For 14 crystals of space group P-3m1, the density and formation energy were obtained from PBEsol calculations carried out with GPAW, and the results are collected in the following table.

| crystal | density (g/cm³) | formation energy (eV/atom) |
|---|---|---|
| Zr2HfS6 | 5.57 | -1.387 |
| Al6Ni2Ru | 4.53 | -0.369 |
| Ag2Au3Pd4Sn3 | 12.78 | -0.278 |
| CaMn2S3 | 3.75 | -0.953 |
| Y2O3 | 5.69 | -3.633 |
| Fe3Co2Pt | 11.08 | -0.003 |
| AlCu2Pt | 10.86 | -0.149 |
| SrCd2Sb2 | 6.27 | -0.502 |
| SrCa2Hg3 | 7.75 | -0.588 |
| NiSnS2 | 5.83 | -0.303 |
| Cu5Au3Sb8 | 9.56 | -0.032 |
| Ni2Pt3 | 16.35 | 0.187 |
| Fe5CuSe6 | 7.68 | -0.131 |
| CaMn2Se3 | 5.11 | -0.770 |

The formation energy ranges from -3.633 eV/atom for Y2O3 to 0.187 eV/atom for Ni2Pt3. A higher formation energy is usually accompanied by a higher density in this table. An exception is Al6Ni2Ru compared with Y2O3. Its formation energy is higher: -0.369 eV/atom versus -3.633 eV/atom. Its density is lower: 4.53 g/cm³ versus 5.69 g/cm³.